Table of densities of states near the Fermi level for crystals that contain tungsten

Here we collect the densities of states near the Fermi level of 11 crystals that contain tungsten. The values come from calculations with AM05, run in Elk. All structures were first relaxed with PBEsol. The calculations here used those structures. The mean atomic mass is not a calculated result. It follows from the formula.

| crystal | structure | mean atomic mass (u) | DOS within 0.2 eV of the Fermi level (states/eV per atom) |
|---|---|---|---|
| ReW | CsCl type | 185.0 | 0.9 |
| HfW | P4/mmm | 181.2 | 1.0 |
| W3Mo2 | I4/mmm | 148.7 | 0.5 |
| Nb2W3 | I4/mmm | 147.5 | 0.5 |
| PtWMo2 | P4/mmm | 142.7 | 0.8 |
| TaRu2W | Pmmm | 141.7 | 1.1 |
| WMo | P4/mmm | 139.9 | 0.8 |
| WMo | CsCl type | 139.9 | 0.5 |
| NbWC | P3m1 | 96.3 | 0.4 |
| WSi2 | I4/mmm | 80.0 | 0.1 |
| TiWN2 | P-6m2 | 64.9 | 0.2 |

The density of states near the Fermi level is highest for TaRu2W, at 1.1 states/eV per atom. It is lowest for WSi2, at 0.1 states/eV per atom. The mean atomic mass tends to follow the density of states near the Fermi level. When the density of states near the Fermi level is higher, the mean atomic mass is mostly higher. An exception is TaRu2W. Its density of states near the Fermi level of 1.1 states/eV per atom is higher than the 0.5 states/eV per atom of W3Mo2. Its mean atomic mass of 141.7 u is lower than the 148.7 u of W3Mo2.